Table of band gap, ionisation energy and electron affinity for films that contain selenium

Listed here are the band gap, ionisation energy and electron affinity of 20 films that contain selenium. Each value was computed with HSE06@PBE in GPAW 26.7.0. All calculations start from structures relaxed with PBE.

\begin{tabular}{lrrrrr}
\hline
crystal & crystal structure & film & band gap (eV) & ionisation energy (eV) & electron affinity (eV) \\
\hline
BaSe(110) & rock salt & 9.4 Å & 2.8 & 4.574 & 1.7 \\
CaSe(001) & rock salt & 8.9 Å & 3.4 & 5.380 & 1.9 \\
CsRbAu2Se2(010) & – & 11 Å, Rb at the surface & 2.4 & 4.670 & 2.2 \\
Ca3Se2S(11-20) & P-6m2 & 4.1 Å & 3.5 & 5.953 & 2.4 \\
Mg2SeS(11-20) & P3m1 & 8.3 Å & 4.0 & 7.050 & 3.1 \\
Mg3Te2Se(10-10) & – & 12 Å, Se at the surface & 3.1 & 6.320 & 3.2 \\
Cd3TeSeS(010) & Imm2 & 4.4 Å & 2.3 & 5.899 & 3.6 \\
PbSe(001) & rock salt & 9.3 Å & 1.2 & 4.821 & 3.6 \\
Zn2CdSeS2(100) & Imm2 & 8.0 Å & 2.8 & 6.578 & 3.8 \\
ZnSe(110) & zinc blende & 12.2 Å & 2.6 & 6.388 & 3.8 \\
Zn2SeS(010) & Pmc2\_1 & 20.5 Å & 2.6 & 6.421 & 3.8 \\
ZnCd2Se3(100) & I-4m2 & 6.4 Å & 2.3 & 6.206 & 3.9 \\
Cd2SeS(11-20) & P3m1 & 6.4 Å & 2.6 & 6.559 & 3.9 \\
Cd4Se3S(010) & Cm & 6.5 Å & 2.5 & 6.483 & 3.9 \\
Cd5SeS4(11-20) & R3m & 6.3 Å & 2.5 & 6.484 & 4.0 \\
Ge3TeSeS(010) & Cm & 10.0 Å & 1.1 & 5.217 & 4.1 \\
GaTlTeSe(100) & P4/mbm & 4.2 Å & 1.4 & 5.740 & 4.3 \\
MgHg2SeS2(11-20) & P3m1 & 8.5 Å & 2.0 & 6.467 & 4.4 \\
Te5Se(100) & P2 & 5.8 Å & 1.1 & 5.739 & 4.6 \\
SnSe2(110) & I-42d & 13.4 Å & 2.1 & 6.793 & 4.7 \\
\hline
\end{tabular}

- Where the band gap is larger, the electron affinity is mostly smaller.
- This does not hold for Cd5SeS4(11-20) and PbSe(001). Cd5SeS4(11-20) has the larger band gap of the two, 2.5 eV against 1.2 eV. Its electron affinity of 4.0 eV is larger than the 3.6 eV of PbSe(001).
- The 5 crystals that contain tellurium have a mean band gap of 1.8 eV. The rest average 2.6 eV.